The table below lists the ionisation energy, band gap and electron affinity of 13 single layers. All values were calculated with optB86b-vdW in VASP. The calculations were performed on crystal structures previously relaxed with PBE+D3(BJ).

```
crystal	ionisation energy (eV)	band gap (eV)	electron affinity (eV)
ZnGeBr6	7.0	1.43	5.585
ZrHfSe2S2	5.9	0.45	5.420
BiSbSe3	5.8	0.71	5.110
InS	6.6	1.87	4.685
InSe	6.2	1.61	4.542
Bi2Te3	5.5	1.05	4.463
ZnWO4	7.8	3.54	4.281
GeP	5.7	1.64	4.082
BiI3	6.6	2.53	4.049
GaSe	6.0	1.98	4.026
MgCdCl4	8.0	4.17	3.852
YCl3	8.4	4.96	3.471
NaGeI3	6.1	2.78	3.303
```

In most cases, a larger band gap goes together with a smaller electron affinity. Comparing ZnWO4 with GaSe shows an exception. The band gap of ZnWO4 is larger (3.54 eV against 1.98 eV), while its electron affinity is larger (4.281 eV against 4.026 eV). At the upper end of the band gap values is YCl3, with 4.96 eV. At the lower end is ZrHfSe2S2, with 0.45 eV. Splitting the table by whether the crystals contain selenium gives 4 crystals with a mean band gap of 1.19 eV, and a mean of 2.66 eV for the rest.